This table collects calculated band gaps for 6 crystals of three elements, obtained with HSE06 as implemented in VASP 6.6.1. Structural relaxation preceded the calculations and was done with PBEsol. From the formula alone follows the mean atomic mass, so this column is not a calculated result.

| crystal | structure | mean atomic mass (u) | band gap (eV) |
|---|---|---|---|
| Cd2TeS | P4/mmm | 96.1 | 0.000 |
| NaAuS | P6_3/mmc | 84.0 | 0.000 |
| Hf2VN3 | P2/m | 75.0 | 0.000 |
| LiAsSe2 | Cc | 60.0 | 0.727 |
| Ga8AsN7 | P3m1 | 45.7 | 1.614 |
| BaLiH3 | cubic perovskite | 29.5 | 3.161 |

Across the table, band gap and mean atomic mass tend to move in opposite directions: where the band gap is larger, the mean atomic mass is mostly lower.